### The ionisation energy, electron affinity and minimum direct gap of films that contain phosphorus from calculation

The ionisation energy, electron affinity and minimum direct gap reported here for 10 films that contain phosphorus are calculated values. I obtained them with HSE06, as implemented in VASP, and list them in the table. All calculations start from structures that I relaxed previously with r2SCAN.

\begin{tabular}{lrrrrr}
\hline
crystal & crystal structure & film & ionisation energy (eV) & electron affinity (eV) & minimum direct gap (eV) \\
\hline
Al4GaAsP4(11-20) & R3m & 5.8 Å & 6.0 & 4.874 & 1.13 \\
Al2PN(11-20) & R3m & 6.9 Å & 5.7 & 3.509 & 2.24 \\
ZnIn4P4S(11-20) & R3m & 8.2 Å & 5.7 & 3.702 & 2.01 \\
AlGa3PN3(010) & Cm & 8.3 Å & 5.7 & 3.368 & 2.30 \\
AlGeP(11-20) & P3m1 & 3.9 Å & 5.6 & 3.978 & 1.69 \\
In3P2N(11-20) & P3m1 & 5.9 Å & 5.6 & 4.238 & 1.59 \\
AlTlAsP(11-20) & P3m1 & 6.2 Å & 5.6 & 4.508 & 1.49 \\
In2AsP(11-20) & R3m & 8.4 Å & 5.4 & 3.712 & 1.73 \\
In3SbP2(010) & Imm2 & 6.4 Å & 4.9 & 4.228 & 1.23 \\
TaNbP2(010) & Pc & 14.1 Å & 4.0 & 3.813 & 0.26 \\
\hline
\end{tabular}

On the whole, the electron affinity falls as the minimum direct gap rises: where the minimum direct gap is larger, the electron affinity is mostly smaller. The trend breaks down for In3P2N(11-20) relative to TaNbP2(010). Its minimum direct gap is larger, at 1.59 eV against 0.26 eV, but its electron affinity is larger, at 4.238 eV against 3.813 eV. I find the largest minimum direct gap for AlGa3PN3(010) (2.30 eV) and the smallest minimum direct gap for TaNbP2(010) (0.26 eV).